**Calculated degree of spin polarisation near the Fermi level and maximum atomic spin moment of crystals of two elements**

Here we consider 14 crystals of two elements and report their degree of spin polarisation near the Fermi level and maximum atomic spin moment, which were calculated at the PBE level with VASP 6.6.1. The structures used here had previously been relaxed with PBEsol.

```
crystal    structure  degree of spin polarisation (%)  max. spin moment of an atom (μB)
Al2Ni3        P4/mmm                             11.0                              0.21
CuRu3     Cu3Au type                              9.4                              0.47
ZrMn2    cubic Laves                             37.0                              0.84
VO2         I4_1/amd                             97.6                              1.07
FeGe           P2_13                             70.7                              1.12
Fe3Se4          C2/m                             24.3                              1.33
Co2Ag         I4/mcm                             65.5                              1.75
GaFe3     Cu3Au type                             11.3                              2.32
CrAs       NiAs type                             22.7                              2.34
Fe5Ni           Cmmm                             14.0                              2.35
Fe4Pt         I4/mmm                             48.9                              2.74
Li7Mo          Fm-3m                              9.6                              2.79
FeRh       CsCl type                             75.7                              3.14
MnPt3     Cu3Au type                             26.6                              3.70
```

Knowing the degree of spin polarisation near the Fermi level of a crystal in this set says little about its maximum atomic spin moment. At one end of the range stands VO2, with a degree of spin polarisation near the Fermi level of 97.6 %, and at the other CuRu3, with 9.4 %.